Computed density and mean nearest-neighbour distance for crystals of two elements

Here we have 7 crystals of two elements, and for each one the table lists the density and mean nearest-neighbour distance, all calculated with PBEsol in Quantum ESPRESSO 7.5.

```
crystal             density (g/cm³)  mean nearest-neighbour distance (Å)
RhSn (P2_13)                 10.922                                 2.68
NbCu (NiAs type)              8.138                                 2.45
Sr3Li (Cu3Au type)            2.482                                 4.00
NbSi2 (P6_222)                5.743                                 2.57
BSb (R-3m)                    6.045                                 2.00
CoSi (Pnma)                   6.420                                 2.26
Pd2Pb3 (P-3m1)               12.011                                 2.89
```

If we look down the mean nearest-neighbour distance column, Sr3Li has the largest mean nearest-neighbour distance, 4.00 Å, while BSb has the smallest mean nearest-neighbour distance, 2.00 Å. Here the mean nearest-neighbour distance doesn't say much about the density, and the two don't line up in any clear way.